Below are the product of resistivity and mean free path, Poisson's ratio, electron mean free path at 300 K and electron–phonon coupling constant for 9 crystals of space group P2/m. I computed every value with PBEsol in the unnamed plane-wave code.

| crystal | resistivity × mean free path (×10⁻¹⁶ Ω m²) | Poisson's ratio | electron mean free path at 300 K (nm) | electron–phonon coupling λ |
|---|---|---|---|---|
| WMo3 | 6.453 | 0.299 | 13.5 | 0.4 |
| NbWMo2 | 8.446 | 0.307 | 20.7 | 0.2 |
| TaWMo2 | 9.154 | 0.305 | 24.7 | 0.2 |
| TiNbMo2 | 5.889 | 0.373 | 4.0 | 0.8 |
| NbMo3 | 7.551 | 0.312 | 18.1 | 0.3 |
| TiTaMo2 | 5.485 | 0.366 | 3.8 | 0.8 |
| TaNbMo2 | 6.901 | 0.348 | 13.7 | 0.3 |
| Al5Co | 13.426 | 0.267 | 13.7 | 0.3 |
| TiMo3 | 7.170 | 0.331 | 8.3 | 0.4 |

The Poisson's ratio of TiNbMo2, 0.373, is the highest Poisson's ratio here, while that of Al5Co, 0.267, is the lowest Poisson's ratio. Where the product of resistivity and mean free path is larger, the Poisson's ratio is usually lower. The rule is not strict. Compare NbMo3 and WMo3. The product of resistivity and mean free path of NbMo3 is larger (7.551 ×10⁻¹⁶ Ω m² against 6.453 ×10⁻¹⁶ Ω m²), and still its Poisson's ratio is higher (0.312 against 0.299). Taking only the 3 crystals that contain titanium, I get a mean Poisson's ratio of 0.357. The others give 0.306.